# Minimum direct gap, effective hole mass and effective electron mass, crystals of four elements

Calculated minimum direct gap, effective hole mass and effective electron mass of 8 crystals of four elements. Method r2SCAN+D3(BJ), program unnamed. Before these calculations, all structures were relaxed with PBE+D3(BJ). The mean atomic mass is not a calculated result. It follows from the formula.

| crystal | structure | minimum direct gap (eV) | hole mass (mₑ) | mean atomic mass (u) | electron mass (mₑ) |
|---|---|---|---|---|---|
| LiSiH3O3 | Pna2_1 | 5.440 | 3.003 | 10.76 | 1.13 |
| LiGeH3O3 | Pna2_1 | 4.419 | 2.863 | 16.32 | 1.00 |
| CaMg2HgO4 | R3m | 1.805 | 1.427 | 44.16 | 0.43 |
| ZrHfSn2S8 | Pm | 1.460 | 0.619 | 63.63 | 0.77 |
| SrHgPBr | Pmm2 | 1.121 | 0.949 | 99.77 | 0.29 |
| In6TeSe2S3 | Cm | 0.783 | 0.229 | 89.22 | 0.13 |
| Bi3SbTe5Se | Cm | 0.374 | 0.077 | 146.57 | 0.13 |
| Ga2In2TeSe3 | R3m | 0.314 | 0.379 | 91.70 | 0.08 |

Minimum direct gap is largest for LiSiH3O3 (5.440 eV) and smallest for Ga2In2TeSe3 (0.314 eV). Minimum direct gap and effective electron mass tend to rise together in this table. CaMg2HgO4 and ZrHfSn2S8 go against this. CaMg2HgO4 has the larger minimum direct gap (1.805 eV against 1.460 eV) but a smaller effective electron mass (0.43 mₑ against 0.77 mₑ). The 3 crystals that contain oxygen have a mean minimum direct gap of 3.888 eV, the others 0.810 eV.